**Table of Young's modulus, density and mean nearest-neighbour distance for crystals of space group C2/m that contain germanium**

Below are Young's modulus, density and mean nearest-neighbour distance for 14 crystals of space group C2/m that contain germanium. All numbers come from PET-OMAD-S calculations run in UPET.

| crystal | Young's modulus (GPa) | density (g/cm³) | mean nearest-neighbour distance (Å) |
|---|---|---|---|
| Ba3Ge2Pb7 | 34.7 | 8.906 | 3.174 |
| GeSn2Se4 | 51.9 | 5.894 | 2.732 |
| Zr2Ti2SiGe | 164.2 | 5.955 | 2.638 |
| CaLaCu4Ge4 | 107.7 | 6.966 | 2.568 |
| Ge3SnS4 | 77.3 | 4.776 | 2.628 |
| Na6ZnGe2 | 23.3 | 2.598 | 2.819 |
| BaGe2Pb | 41.0 | 7.413 | 2.984 |
| Ge4C | 138.6 | 5.632 | 2.101 |
| GeSn2Te2Se2 | 43.7 | 6.262 | 2.809 |
| GeSn2Te4 | 56.0 | 6.543 | 2.922 |
| Ba3Ge7Pb2 | 48.5 | 6.984 | 2.911 |
| Ge4SnSe4S | 77.6 | 5.741 | 2.736 |
| Ge3SnTe4 | 74.0 | 6.546 | 2.970 |
| CaLaAg4Ge4 | 91.3 | 7.477 | 2.666 |

Sorting by mean nearest-neighbour distance puts the crystals roughly, but not strictly, in order of falling Young's modulus. Ge3SnTe4 and GeSn2Te2Se2 go against this: Ge3SnTe4 has the larger mean nearest-neighbour distance (2.970 Å against 2.809 Å), yet its Young's modulus is higher, 74.0 GPa against 43.7 GPa.